Listed here are 9 point defects in crystals that contain iron together with their density of states near the Fermi level and maximum atomic spin moment. The values were computed with PBEsol in the unnamed code.

| crystal | crystal structure | defect | DOS within 0.4 eV of the Fermi level (states/eV per atom) | max. spin moment of an atom (μB) |
|---|---|---|---|---|
| KLaTaFeO6 | P4mm | O vacancy (site 4 of 4), cell of 29 atoms | 0.3 | 3.28 |
| Sr2FeCuSO3 | P4/nmm | 12.5% Y | 0.3 | 3.32 |
| Cr2FeO4 | spinel | Fe vacancy, cell of 27 atoms | 0.4 | 3.24 |
| MnAlFeAu | F-43m | Co-doped, cell of 32 atoms | 0.6 | 3.02 |
| Fe6Ge2B | P-62m | Sb-doped, cell of 27 atoms | 0.7 | 2.29 |
| FeCo | CsCl type | 6.25% Sc | 0.9 | 2.72 |
| FeNi | Fmmm | 12.5% Cu | 0.9 | 2.58 |
| Fe2Co3Ni3 | P-4m2 | Cu-doped, cell of 32 atoms | 1.0 | 2.68 |
| Fe7Ni | Cmmm | Fe-on-Ni antisite, cell of 32 atoms | 1.0 | 2.44 |

A larger maximum atomic spin moment mostly goes together with a lower density of states near the Fermi level in this table. An exception is found in Cu-doped Fe2Co3Ni3 and Sb-doped Fe6Ge2B: the maximum atomic spin moment of Cu-doped Fe2Co3Ni3 is larger (2.68 μB against 2.29 μB), but its density of states near the Fermi level of 1.0 states/eV per atom is higher than the 0.7 states/eV per atom of Sb-doped Fe6Ge2B. Of all entries, Sr2FeCuSO3 with 12.5% Y has the largest maximum atomic spin moment (3.32 μB) and Sb-doped Fe6Ge2B the smallest (2.29 μB).